### A worked example: band gap, maximum zone-centre phonon frequency without LO shift and density in crystals that contain gallium

We calculated the band gap, maximum zone-centre phonon frequency without LO shift and density of 15 crystals that contain gallium with vdW-DF-cx, running the calculations in SIESTA. The table gathers the results.

```
crystal             band gap (eV)  max. phonon at Γ, no LO shift (cm⁻¹)  density (g/cm³)
Sc2GaInS6 (R3)              1.587                                 344.2             3.74
GaP (wurtzite)              1.286                                 362.6             4.02
GaInS2 (R3m)                0.943                                 327.3             4.29
GaSe (P6_3/mmc)             0.797                                 303.7             4.96
Sc2GaInSe6 (R3)             1.058                                 248.1             5.16
GaInSe2 (P-6m2)             0.415                                 295.8             5.23
GaInSe2 (P6_3mc)            0.344                                 267.9             5.24
Ga3InTe2Se2 (P3m1)          0.346                                 285.9             5.29
GaSb (zinc blende)          0.000                                 223.9             5.39
GaInCu2O4 (P-3m1)           0.375                                 718.0             6.20
GaTlSb2 (P-4m2)             0.000                                 190.9             6.39
Cr3GaO (Pm-3m)              0.000                                 499.8             7.32
GaAg (CsCl type)            0.000                                 116.1             8.43
GaInBi2 (R-3m)              0.000                                 114.8             8.78
GaCo (CsCl type)            0.000                                 257.5             9.09
```

For density, the table runs from 3.74 g/cm³ for Sc2GaInS6 up to 9.09 g/cm³ for GaCo. Sort the rows by density and the band gap mostly drops as you go, so a higher density usually means a smaller band gap. Not every pair follows this rule. GaInCu2O4 has a higher density than GaInSe2 (P6_3mc) (6.20 g/cm³ against 5.24 g/cm³), yet its band gap is larger: 0.375 eV against 0.344 eV.